Below are 11 crystals of space group P6/mmm with their maximum atomic spin moments. The values come from calculations with r2SCAN, run in the unnamed code. The mean atomic mass comes from the formula, not from the calculations.

| crystal | mean atomic mass (u) | max. spin moment of an atom (μB) |
|---|---|---|
| MgGa6Co6 | 61 | 1.6 |
| Mn3ZnGe2 | 63 | 3.0 |
| VCo6Ge6 | 65 | 2.2 |
| Mn3Ge2Sn | 71 | 2.5 |
| GdCu5 | 79 | 7.1 |
| TbYZn4 | 85 | 6.1 |
| InFe | 85 | 2.7 |
| MnSn | 87 | 2.8 |
| TbYGa4 | 88 | 6.0 |
| Ir6MoSi6 | 109 | 1.6 |
| FePb | 132 | 2.9 |

The maximum atomic spin moment and the mean atomic mass show no clear relation in this table.